We calculated the volume per atom, density of states near the Fermi level and Fermi velocity of 9 crystals that contain gold with PBEsol+D3(BJ), using GPAW 26.7.0. The results are listed below. The mean atomic mass is not a calculated result. It follows directly from the formula.

```
crystal,mean atomic mass (u),volume per atom (Å³),DOS within 0.2 eV of the Fermi level (states/eV per atom),mean Fermi velocity (×10⁵ m/s)
InAuSb2 (P-4m2),139,30.27,0.469,7.21
In2Au (antifluorite),142,22.22,0.324,11.91
AuSn (NiAs type),158,21.74,0.320,11.59
Ag2AuSb (P-3m1),134,18.36,0.319,10.05
InAg2Au (P-3m1),132,17.44,0.290,10.20
MgAu2 (I4/mmm),139,16.60,0.299,11.32
Li2AuSn (F-43m),82,15.92,0.239,10.84
AlAu2 (I4/mmm),140,15.76,0.228,11.72
InCu2Au (F-43m),110,14.77,0.257,13.01
```

The volume per atom and the density of states near the Fermi level tend to rise together: a larger volume per atom usually comes with a higher density of states near the Fermi level. The tendency does not hold for InAg2Au and MgAu2. Although InAg2Au has a larger volume per atom (17.44 Å³ against 16.60 Å³), its density of states near the Fermi level of 0.290 states/eV per atom is lower than the 0.299 states/eV per atom of MgAu2. Of all entries, InAuSb2 has the largest volume per atom (30.27 Å³) and InCu2Au the smallest volume per atom (14.77 Å³).